## Tungsten-doped crystals that contain nitrogen: density of states near the Fermi level, distance to the site's neighbours and substitution energy

I calculated the density of states near the Fermi level, distance to the site's neighbours and substitution energy for 8 tungsten-doped crystals that contain nitrogen with r2SCAN, using the unnamed code, and put the results in the table below.

```
crystal     crystal structure                     defect  DOS within 0.4 eV of the Fermi level (states/eV per atom)  mean distance to neighbours (Å)  substitution energy (eV)
MoN                   WC type  W-doped, cell of 36 atoms                                                      0.549                           2.1490                     0.377
Nb4N3                  I4/mmm  W-doped, cell of 35 atoms                                                      0.368                           2.1880                     1.979
Hf8CN4                   R-3m  W-doped, cell of 52 atoms                                                      0.420                           2.2191                     2.090
TaMoCN                   P3m1  W-doped, cell of 32 atoms                                                      0.310                           2.2359                     0.511
Zr3NbC2N2                R-3m  W-doped, cell of 32 atoms                                                      0.297                           2.2365                     1.542
Hf2Ti2NbN5                R3m  W-doped, cell of 40 atoms                                                      0.376                           2.2214                     2.359
NbN                   WC type  W-doped, cell of 36 atoms                                                      0.081                           2.1921                     1.633
Zr2NbC2N                P-3m1  W-doped, cell of 24 atoms                                                      0.249                           2.2470                     1.529
```

Comparing the substitution energy with the density of states near the Fermi level across the table, there is no clear pattern. W-doped Hf2Ti2NbN5 has the highest substitution energy in the table (2.359 eV), and W-doped MoN has the lowest substitution energy (0.377 eV). Averaged over the 5 crystals that contain niobium, the substitution energy is 1.808 eV, compared with 0.993 eV for the others.